Crystals that contain ruthenium: computed shear modulus and transverse speed of sound

For 9 crystals that contain ruthenium, shear modulus and transverse speed of sound were calculated with PET-OMat-S in UPET 0.3.1. The table sums up what came out.

```
crystal                shear modulus (GPa)  transverse speed of sound (km/s)
PtRu3 (Cu3Au type)                   180.1                               3.5
TaRu6W (P4/mmm)                      135.7                               3.1
Co2RhRu2 (R3m)                       135.0                               3.5
Ni3Ru7 (Amm2)                        127.6                               3.4
ZnRu3N (Pm-3m)                       117.6                               3.4
RuMoSi (half-Heusler)                 78.2                               3.2
InRu (CsCl type)                      67.0                               2.5
FeRu2Pb (Heusler)                     64.0                               2.3
Al2CuRu (Cmme)                        57.0                               2.9
```

The highest shear modulus in the table belongs to PtRu3, at 180.1 GPa, and the lowest to Al2CuRu, at 57.0 GPa. In most cases a higher shear modulus goes along with a higher transverse speed of sound. Compare TaRu6W with ZnRu3N: TaRu6W has the higher shear modulus, 135.7 GPa against 117.6 GPa, and still its transverse speed of sound is lower, 3.1 km/s against 3.4 km/s.